For 11 crystals of space group Pnnm that contain oxygen we have calculated the band gap and formation energy with PBE, using VASP 6.6.1, and the results are collected in the following table. Measured band gaps are usually larger than those obtained with PBE.

```
crystal,band gap (eV),formation energy (eV/atom)
Al2O3,3.4,-2.944
Mg3B2O6,5.2,-2.674
CaLi4B2O6,4.8,-2.479
La4N2O3,1.8,-2.432
Ga2SiO5,3.2,-2.182
WP2O8,1.7,-2.025
MoP2O8,1.2,-1.940
AlGaCu2O4,1.3,-1.692
AlInCu2O4,1.0,-1.548
GaHO2,3.1,-1.521
P2TeO8,0.0,-1.505
```

The highest formation energy in the table belongs to P2TeO8 (-1.505 eV/atom), the lowest to Al2O3 (-2.944 eV/atom). As a broad tendency, the crystals with the larger band gap are those with the lower formation energy, but the tendency admits exceptions. One departure from the rule is found in GaHO2, whose band gap of 3.1 eV is larger than the 1.2 eV of MoP2O8, while its formation energy of -1.521 eV/atom is higher than the -1.940 eV/atom of MoP2O8.